**Table of bulk modulus and transverse speed of sound for crystals that contain gallium**

The bulk modulus and transverse speed of sound shown here for 17 crystals that contain gallium come from r2SCAN calculations run in the unnamed plane-wave code.

```
crystal,structure,bulk modulus (GPa),transverse speed of sound (km/s)
MgGa2Te2Se2,C2,34,2.0
LiGa2,fluorite,42,1.2
AlGa3In2Sb6,P3m1,49,2.3
Al2GaInSb4,P-4m2,52,2.5
TaGaCd2As4,Pmm2,62,1.7
Ga4Sb2AsP,Pm,64,2.8
AlGaSbP,P222_1,68,3.1
GaIn5P6,P31m,71,2.8
AlGaAsP,I2_12_12_1,81,3.6
GaPd,CsCl type,154,1.7
Sc4Ga2Ge3O15,Cc,158,3.9
ScGa11Ge6O30,P1,174,3.6
ScAl3Ga2N6,P3m1,191,4.7
GaAgPtRu,F-43m,199,1.9
AlGaIn2O6,Pm,202,3.7
Ga2InN3,P-3m1,219,4.0
Sc3Ga2N5,Immm,220,4.7
```

For the 3 crystals that contain nitrogen, the mean transverse speed of sound comes to 4.5 km/s. The remaining crystals average 2.6 km/s. There is a general tendency here: the bulk modulus is mostly higher where the transverse speed of sound is higher. AlGaSbP doesn't follow this tendency: its transverse speed of sound is higher than that of GaAgPtRu (3.1 km/s against 1.9 km/s), yet its bulk modulus is lower (68 GPa against 199 GPa).